We consider 6 crystals of the Cu3Au type. For each of them, elastic constant C44, Fermi velocity, lattice parameter a and density of states near the Fermi level were calculated with LDA, using the unnamed code.

```
crystal  C44 (GPa)  mean Fermi velocity (×10⁵ m/s)  a (Å)  DOS within 0.2 eV of the Fermi level (states/eV per atom)
VPt3        161.54                            2.72  3.843                                                        1.1
TiPt3       162.48                            2.60  3.873                                                        0.4
TaPt3        84.57                            2.62  3.927                                                        1.2
NbPt3       104.26                            2.62  3.928                                                        1.3
ThRh3       101.25                            4.69  4.039                                                        0.8
ThPt3        53.07                            2.02  4.154                                                        0.5
```

The elastic constant C44 ranges from 53.07 GPa for ThPt3 to 162.48 GPa for TiPt3. So TiPt3 has the highest value, and ThPt3 has the lowest. A tendency appears when we sort by the lattice parameter a. As the lattice parameter a becomes larger, the elastic constant C44 mostly becomes lower. TiPt3 and VPt3 run against this tendency. Although TiPt3 has the larger lattice parameter a (3.873 Å, compared with 3.843 Å for VPt3), its elastic constant C44 of 162.48 GPa is higher than the 161.54 GPa of VPt3. Look at VPt3 161.54 GPa, NbPt3 104.26 GPa, TaPt3 84.57 GPa. The crystals differ only in one element, which descends its group. The elastic constant C44 decreases throughout.